For 13 crystals that contain hafnium, the table gives the band gaps as calculated with PBE0@PBE in GPAW 26.7.0. Relaxation of the structures was done earlier with r2SCAN+D3(BJ), not with the method used here. The mean atomic mass follows from the formula alone and was not calculated.

| crystal | mean atomic mass (u) | band gap (eV) |
|---|---|---|
| HfS3 (P2_1/m) | 68.7 | 2.72 |
| Zr2Hf3SeS9 (Cm) | 72.4 | 2.38 |
| HfSn2SeS5 (P3m1) | 72.8 | 2.27 |
| HfS2 (CdI2 type) | 80.9 | 2.61 |
| Hf4SeS7 (P3m1) | 84.8 | 2.07 |
| HfSnSe2S2 (P3m1) | 86.5 | 2.01 |
| Hf2SeS3 (Cm) | 88.7 | 2.38 |
| ZrHf2Se4S2 (Cm) | 92.0 | 2.04 |
| HfSeS (Cm) | 96.5 | 2.17 |
| HfPtSe2S2 (Pm) | 99.3 | 1.76 |
| ZrHf3Se8 (C2/m) | 104.9 | 1.86 |
| ZrHf4Se10 (C2/m) | 106.3 | 1.85 |
| HfSe2 (CdI2 type) | 112.1 | 1.91 |

HfS3 tops the table in band gap with 2.72 eV, while HfPtSe2S2 is at the bottom with 1.76 eV. Mean atomic mass and band gap mostly run opposite: a higher mean atomic mass usually comes with a smaller band gap. One exception is HfSeS compared with HfSnSe2S2: a higher mean atomic mass (96.5 u against 86.5 u), but a larger band gap (2.17 eV against 2.01 eV). The 10 crystals that contain sulfur have a mean band gap of 2.24 eV, the others one of 1.87 eV.